**Data on films that contain aluminium: density of states near the Fermi level and work function**

The table below lists the density of states near the Fermi level and work function of 15 films that contain aluminium, calculated with rSCAN in GPAW. All calculations use structures relaxed beforehand with PBEsol.

| crystal | crystal structure | film | DOS within 0.2 eV of the Fermi level (states/eV per atom) | work function (eV) |
|---|---|---|---|---|
| AlWN2(11-20) | P3m1 | 7.4 Å | 0.141 | 3.642 |
| AlB2(11-20) | P6/mmm | 10.5 Å | 0.157 | 4.854 |
| Li7Al6Cd2(10-11) | – | 11 Å, Cd at the surface | 0.220 | 4.210 |
| Al3Pt2(10-10) | P-3m1 | 14.6 Å | 0.224 | 4.722 |
| Al2Ru2Ge(001) | – | 14 Å, Ge at the surface | 0.236 | 4.614 |
| Al3Rh(111) | Cu3Au type | 17.7 Å | 0.252 | 4.398 |
| Li3Al2(10-11) | – | 11 Å, Li at the surface | 0.284 | 3.389 |
| Li2AlAg(110) | F-43m | 11.0 Å | 0.363 | 3.932 |
| MgAl2(0001) | CdI2 type | 21.5 Å | 0.412 | 4.109 |
| TaAlCuIr(110) | – | 8 Å, Ta at the surface | 0.530 | 4.420 |
| Al3Ga2(010) | Immm | 4.1 Å | 0.550 | 4.503 |
| NbAl3(100) | – | 8 Å, Al at the surface | 0.558 | 4.463 |
| TiAl4Ni(010) | Amm2 | 3.9 Å | 0.566 | 4.376 |
| Nb2Al3W3(100) | – | 8 Å, W at the surface | 0.692 | 5.014 |
| NbAl2Ru(100) | I-4m2 | 3.9 Å | 0.902 | 4.012 |

- Sorting the entries by density of states near the Fermi level gives no recognizable pattern in the work function.
- Among these crystals, the largest work function belongs to Nb2Al3W3(100), at 5.014 eV, and the smallest to Li3Al2(10-11), at 3.389 eV.
- The 3 crystals that contain lithium have a mean work function of 3.844 eV, while the others average 4.427 eV.